### Density, mean nearest-neighbour distance and band gap of crystals of space group C2

We calculated density, mean nearest-neighbour distance and band gap for 10 crystals of space group C2 with PBEsol, running GPAW. The values follow. The mean atomic mass column follows directly from each formula. Band gaps calculated with PBEsol are usually smaller than measured ones.

```
crystal     mean atomic mass (u)  density (g/cm³)  mean nearest-neighbour distance (Å)  band gap (eV)
Ba4Si5Ge3                   75.6            4.869                               2.6985            0.0
TaNb3P4                     72.9            7.800                               2.5147            0.0
Cu3SbTe2S2                  79.0            5.750                               2.3598            0.0
Ga2Cu2Se3S                  66.9            5.324                               2.3270            0.3
Al2In2Se5S                  71.1            5.309                               2.5379            0.3
AuAsP2Se7                   80.6            5.053                               2.2479            0.4
Ga2Ag2SeS3                  66.3            5.011                               2.3701            0.8
GeSnSe2S2                   68.9            4.232                               2.3123            1.5
TiSi2O6                     22.2            2.522                               1.6544            4.3
SiCO4                       17.3            2.153                               1.4098            4.7
```

Of all entries, Ba4Si5Ge3 has the largest mean nearest-neighbour distance (2.6985 Å) and SiCO4 the smallest (1.4098 Å). Broadly, mean nearest-neighbour distance falls as band gap rises. The tendency fails for Al2In2Se5S and Cu3SbTe2S2: band gap 0.3 eV against 0.0 eV, mean nearest-neighbour distance 2.5379 Å against 2.3598 Å. The crystal with the larger band gap, Al2In2Se5S, has the larger mean nearest-neighbour distance.